# Crystals of four elements: minimum direct gap and volume per atom

For 11 crystals of four elements we computed the minimum direct gap and volume per atom with PBEsol in VASP, and the results are collected in the table. The mean atomic mass in the table is not a result of the calculations but follows directly from the formula.

| crystal | structure | minimum direct gap (eV) | mean atomic mass (u) | volume per atom (Å³) |
|---|---|---|---|---|
| CdAg2SiTe4 | I-4 | 0.54 | 108 | 30.6 |
| LaBi2ClO4 | P4/mmm | 1.49 | 82 | 17.4 |
| BaSrBi2O6 | Cm | 0.97 | 74 | 16.0 |
| NaRePb2O6 | Fm-3m | 1.39 | 72 | 13.4 |
| AlGa4As4N | I-4m2 | 0.17 | 62 | 20.0 |
| In6AsPO8 | P23 | 0.32 | 58 | 17.6 |
| ZrHf2SiO8 | P-42m | 3.93 | 50 | 10.3 |
| Al6GaAs6N | Cm | 0.61 | 50 | 20.5 |
| Zr2HfTiO8 | R3m | 2.07 | 45 | 10.3 |
| Ca2TaGaO6 | I4/m | 4.33 | 43 | 11.5 |
| Ge2SeSO6 | Pm | 2.71 | 35 | 15.6 |

Crystals with a larger minimum direct gap tend to have a smaller volume per atom, though this is not a strict rule. The tendency does not hold for CdAg2SiTe4 and AlGa4As4N. The minimum direct gap of CdAg2SiTe4 is larger, 0.54 eV compared with 0.17 eV, but its volume per atom, 30.6 Å³, is larger than that of AlGa4As4N, 20.0 Å³.